## Point defects in crystals that contain indium, maximum gap near the Fermi level and change in volume per atom

This entry lists 14 point defects in crystals that contain indium together with their maximum gap near the Fermi level and change in volume per atom, which I obtained from r2SCAN+rVV10 calculations in the unnamed plane-wave code.

```
crystal    crystal structure                      defect  max. gap near the Fermi level (eV)  change in volume (%)
AlGaIn2N4                 Cm                    16.7% Si                               1.093                  −0.5
AlGaIn2O6                 R3  Hg-doped, cell of 40 atoms                               1.546                   3.4
Ga3InN4               P6_3mc  Zn-doped, cell of 32 atoms                               1.356                   0.3
InAlN2                    Cm                    16.7% Cd                               0.907                   3.5
GaInO3              P6_3/mmc                      25% Pb                               0.682                   3.1
InN              zinc blende                    12.5% Zr                               0.237                   1.1
In2O3                   R-3c  Te-doped, cell of 40 atoms                               1.172                   1.6
In2S3                   R-3c  Ge-doped, cell of 30 atoms                               0.517                   3.3
InGaZnO4                 R3m  Re-doped, cell of 28 atoms                               1.925                   2.7
InCuO2                  R-3m  Sn-doped, cell of 28 atoms                               0.425                   0.9
In2Si2O7                C2/m  Hf-doped, cell of 33 atoms                               3.536                   1.2
InCd2AgS4              I-42m  Al-doped, cell of 40 atoms                               1.210                  −1.4
Al2In3N5                 R3m  Ti-doped, cell of 40 atoms                               0.690                  −0.9
InSe                   P-6m2                    6.25% Fe                               0.508                  −3.3
```

I see no clear relation between the maximum gap near the Fermi level and the change in volume per atom in this table. Averaged over the 6 crystals that contain oxygen, the change in volume per atom is 2.1 %. For the rest it is 0.3 %. A similar maximum gap near the Fermi level does not mean a similar change in volume per atom here: Ge-doped In2S3 has 0.517 eV and 3.3 %, InSe with 6.25% Fe has 0.508 eV and −3.3 %. The largest change in volume per atom here belongs to InAlN2 with 16.7% Cd, at 3.5 %. At the other end is InSe with 6.25% Fe, with −3.3 %.